Computed mean nearest-neighbour distance and density of crystals of space group Cm

The table lists the mean nearest-neighbour distance and density of 16 crystals of space group Cm, calculated with PET-OMat-S in UPET 0.3.1. Unlike the other columns, the mean atomic mass follows from the formula alone. The calculations say nothing about whether all of these crystals can be made, and some of them exist only on paper.

| crystal | mean nearest-neighbour distance (Å) | density (g/cm³) | mean atomic mass (u) |
|---|---|---|---|
| Be3Cd3SeS5 | 2.2347 | 4.086 | 50 |
| Ga5SbAs4 | 2.5074 | 5.116 | 77 |
| ZnPb4Te3S2 | 2.8560 | 6.787 | 134 |
| Cd3Hg3SeS5 | 2.5904 | 5.998 | 98 |
| Mg3ZnCd2Te6 | 2.7673 | 4.563 | 94 |
| CaNbVO6 | 1.8846 | 3.809 | 31 |
| Ge2Bi2Te4S | 2.7776 | 6.289 | 123 |
| Si4Ge4SnPbC2 | 2.2410 | 5.201 | 63 |
| Sc2Ge2Te4Se | 2.7759 | 5.319 | 92 |
| Si4Ge3SnC2 | 2.1037 | 4.530 | 47 |
| CrMo7N8 | 2.1270 | 8.756 | 52 |
| Ge3Sn2Se4S | 2.6332 | 5.291 | 80 |
| PtSn3Se7S | 2.5863 | 5.878 | 95 |
| Ga2Ge2Te5 | 2.7302 | 5.819 | 103 |
| Al3In3Sb4P2 | 2.6098 | 4.548 | 81 |
| Y2GeSnO7 | 1.9239 | 4.739 | 44 |

Ranked by density, the crystals largely follow the same ranking in mean atomic mass, but the match is not exact. CrMo7N8 is an exception to this: its density is higher than that of Mg3ZnCd2Te6 (8.756 g/cm³ against 4.563 g/cm³), yet its mean atomic mass is lower (52 u against 94 u). Mg3ZnCd2Te6 is less dense than CrMo7N8 although its atoms are heavier. The reason is the volume per atom, which is 34.23 Å³ for Mg3ZnCd2Te6 against 9.91 Å³ for CrMo7N8. The tendency also fails for Si4Ge4SnPbC2 relative to Al3In3Sb4P2. The density of Si4Ge4SnPbC2 is higher (5.201 g/cm³ compared with 4.548 g/cm³), whereas its mean atomic mass is lower, with 63 u compared with 81 u. With a volume per atom of 29.65 Å³, the atoms of Al3In3Sb4P2 occupy more space than those of Si4Ge4SnPbC2, which need 20.03 Å³. This outweighs their larger mass and makes Al3In3Sb4P2 the less dense crystal.